**Calculated volume per atom and basal-plane phonon-limited resistivity at 300 K for crystals of space group P4/mmm**

The table lists the volume per atom and basal-plane phonon-limited resistivity at 300 K of 8 crystals of space group P4/mmm, calculated with r2SCAN in the unnamed code. The mean atomic mass needs no calculation, since it follows from each formula.

```
crystal   volume per atom (Å³)  basal-plane phonon-limited resistivity at 300 K (μΩ cm)  mean atomic mass (u)
NbMo3                   16.141                                                        4                  95.2
Al3NiRu2                12.821                                                        9                  57.0
Al2NiRh                 12.517                                                        9                  53.9
NbAl5Co4                12.306                                                       10                  46.4
AlNi5As                 11.843                                                       14                  56.5
TiAl2Cu                 14.455                                                       14                  41.3
WMoSi4                  13.385                                                       16                  65.4
TiVGe2                  16.400                                                      109                  61.0
```

No consistent trend connects the volumes per atom to the basal-plane phonon-limited resistivities at 300 K in this set.